Below are the volume per atom, net spin moment per atom and formation energy of 7 crystals of space group P6_3/mmc. All values come from PBE+U calculations run in VASP 6.6.1.

| crystal | volume per atom (Å³) | net moment per atom (μB) | formation energy (eV/atom) |
|---|---|---|---|
| Eu2RuGe3 | 23.25 | 2.367 | −0.41 |
| Eu2Ga3Ni | 20.73 | 2.365 | −0.42 |
| Eu2OsRe3 | 19.23 | 2.318 | 0.33 |
| Ba3Mn2MoO9 | 13.90 | 0.533 | −2.57 |
| Ga2Ni2O5 | 11.11 | 0.446 | −1.48 |
| Zn2CrInO5 | 12.37 | 0.333 | −1.91 |
| Gd3Mg2Tl2 | 28.81 | 0.000 | −0.15 |

Comparing the volume per atom with the net spin moment per atom across the table shows no clear pattern. The largest net spin moment per atom in the table belongs to Eu2RuGe3 (2.367 μB), and the smallest to Gd3Mg2Tl2 (0.000 μB). Among the 3 crystals that contain europium, the mean net spin moment per atom comes to 2.350 μB. The other crystals reach a mean of 0.328 μB.